For 9 point defects in crystals that contain tantalum, the density of states near the Fermi level and maximum shift of a host atom were calculated with PBEsol, using VASP. The results are gathered in the table below.

```
crystal,crystal structure,defect,DOS within 0.4 eV of the Fermi level (states/eV per atom),max. shift of a host atom (Å)
TaNbN2,Pmm2,"Nb-on-Ta antisite (site 1 of 2), cell of 24 atoms",0.099,0.009
TaCrO4,Cmmm,"Cr-on-Ta antisite, cell of 24 atoms",0.227,0.112
TaAl10Cu,R-3,"C interstitial, cell of 37 atoms",0.405,0.171
Ta3NbC4,Pmmm,"C vacancy (site 2 of 3), cell of 31 atoms",0.336,0.082
TaV4Mo,F-43m,"V-on-Ta antisite, cell of 24 atoms",0.718,0.025
TaW6Mo,R-3m,"Mo vacancy, cell of 31 atoms",0.513,0.040
TaNbCN,R3m,"C-on-N antisite, cell of 28 atoms",0.327,0.050
TaC,rock salt,"O interstitial, cell of 33 atoms",0.294,0.333
TiTaAl3Co3,P-4m2,"Ti-on-Ta antisite, cell of 32 atoms",1.025,0.028
```

Knowing the maximum shift of a host atom of a crystal here tells us little about its density of states near the Fermi level. Among the crystals in the table, the O interstitial in TaC has the largest maximum shift of a host atom (0.333 Å), and the Nb-on-Ta antisite in TaNbN2 has the smallest maximum shift of a host atom (0.009 Å).